**Computed lattice thermal conductivity at 300 K, transverse speed of sound, shear modulus and maximum zone-centre phonon frequency without LO shift of selected crystals that contain sulfur**

The data set contains 7 crystals that contain sulfur. For each, the lattice thermal conductivity at 300 K, transverse speed of sound, shear modulus and maximum zone-centre phonon frequency without LO shift were calculated with PET-OMat-S, using UPET 0.3.1.

```
crystal      structure  lattice thermal conductivity at 300 K (W/(m K))  transverse speed of sound (km/s)  shear modulus (GPa)  max. phonon at Γ, no LO shift (cm⁻¹)
ZnBeS2          P6_3mc                                             22.7                               3.7                44.68                                   614
Zn2BeSeS2         P3m1                                              7.6                               2.9                34.75                                   569
BeHg2S3           Imm2                                              1.4                               1.9                24.00                                   521
In2Se2S           Imm2                                              2.4                               1.6                12.26                                   326
GaCuHg2S4          I-4                                              1.3                               2.0                24.12                                   316
CdS        zinc blende                                             17.5                               2.0                18.35                                   217
K6SeS2          I4/mmm                                              1.8                               2.1                 8.22                                   195
```

The shear modulus ranges from 8.22 GPa for K6SeS2 to 44.68 GPa for ZnBeS2. In general, a higher shear modulus is accompanied by a higher maximum zone-centre phonon frequency without LO shift, with some exceptions. GaCuHg2S4 and BeHg2S3 run against the tendency: with a shear modulus of 24.12 GPa against 24.00 GPa, GaCuHg2S4 has the higher shear modulus, whereas its maximum zone-centre phonon frequency without LO shift, 316 cm⁻¹ against 521 cm⁻¹, is lower. Although their shear modulus is almost equal, 24.00 GPa for BeHg2S3 and 24.12 GPa for GaCuHg2S4, the maximum zone-centre phonon frequency without LO shift differs markedly: 521 cm⁻¹ against 316 cm⁻¹.